I calculated the refractive index and maximum zone-centre phonon frequency without LO shift of 11 crystals of space group P3m1 that contain nitrogen with r2SCAN, using the unnamed code, and put the results in the table below. I should add that a calculation like this does not show whether all of these crystals can be made, and some exist only on paper.

| crystal | long-wavelength refractive index | max. phonon at Γ, no LO shift (cm⁻¹) |
|---|---|---|
| ScAl2InN4 | 2.330 | 773 |
| Al3GaIn2N6 | 2.320 | 830 |
| ScAl3Ga2N6 | 2.240 | 830 |
| AlGa5N6 | 2.277 | 796 |
| YAl3Ga2N6 | 2.296 | 843 |
| Sc3Ga2InN6 | 2.901 | 678 |
| InAlN2 | 2.369 | 724 |
| YScGaN3 | 2.914 | 642 |
| Al2GaB3N6 | 2.180 | 1228 |
| ScAl2N3 | 2.247 | 831 |
| YScAlN3 | 2.839 | 681 |

The maximum zone-centre phonon frequency without LO shift ranges from 642 cm⁻¹ for YScGaN3 up to 1228 cm⁻¹ for Al2GaB3N6. In general, the refractive index goes down as the maximum zone-centre phonon frequency without LO shift goes up. Where the maximum zone-centre phonon frequency without LO shift is higher, the refractive index tends to be lower.

One case that doesn't fit is YAl3Ga2N6 compared with ScAl3Ga2N6. The maximum zone-centre phonon frequency without LO shift of YAl3Ga2N6 is 843 cm⁻¹ and that of ScAl3Ga2N6 is 830 cm⁻¹, but the refractive index of YAl3Ga2N6 (2.296) is higher than the 2.240 of ScAl3Ga2N6. Averaged over the 6 crystals that contain scandium, the maximum zone-centre phonon frequency without LO shift is 739 cm⁻¹. For the rest it is 884 cm⁻¹.